Calculations with PBEsol in CP2K were carried out for 8 crystals that contain tantalum, and the resulting mean nearest-neighbour distance and density are collected below. The mean atomic mass is not a result of the calculations but follows from the formula.

```
crystal      structure  mean nearest-neighbour distance (Å)  mean atomic mass (u)  density (g/cm³)
TaAu            P4/mmm                               2.8824                   189           18.506
Ta2N             P-31m                               2.1342                   125           15.953
SrTaNiAs2        I-4m2                               2.6658                    95            7.782
YTaO4           I4_1/a                               1.9472                    56            7.642
Ta4InTe4Se4      F-43m                               2.6098                   128            8.163
TaNbCN            P31m                               2.2255                    75           11.386
Ba2TiTaO6       P4/mmm                               2.1644                    60            7.529
Ba4Ta2O9        P6_3/m                               2.1443                    70            6.683
```

- A general tendency is seen: as the mean atomic mass becomes higher, the mean nearest-neighbour distance mostly becomes larger too.
- The tendency does not hold for Ta2N compared with TaNbCN. With mean atomic mass values of 125 u and 75 u, their mean nearest-neighbour distances are 2.1342 Å and 2.2255 Å, so the mean nearest-neighbour distance of Ta2N is smaller.
- Values of the mean nearest-neighbour distance range from 1.9472 Å for YTaO4 to 2.8824 Å for TaAu.

Calculations of this kind do not show whether all of these crystals can be made, and some of them exist only on paper.